**Values of transverse speed of sound and elastic constant C12 across crystals that contain oxygen**

The table below holds the transverse speed of sound and elastic constant C12 of 9 crystals that contain oxygen, obtained from PBEsol calculations performed in VASP 6.6.1.

| crystal | structure | transverse speed of sound (km/s) | C12 (GPa) |
|---|---|---|---|
| Mg2SiO4 | spinel | 5.8 | 113.04 |
| CaZnO2 | I4_1/amd | 3.6 | 56.61 |
| Sr3ZnO4 | Pm-3m | 3.4 | 53.45 |
| Sc2O3 | P-3m1 | 3.1 | 173.41 |
| Ti2O3 | P-3m1 | 2.9 | 106.06 |
| EuO | rock salt | 2.8 | 49.31 |
| ScInO3 | cubic perovskite | 2.7 | 78.03 |
| CdFeO2 | P4/mmm | 2.4 | 152.32 |
| Ba2HfPbO6 | I4/m | 2.4 | 87.79 |

The data give no clear link between the elastic constant C12 and the transverse speed of sound.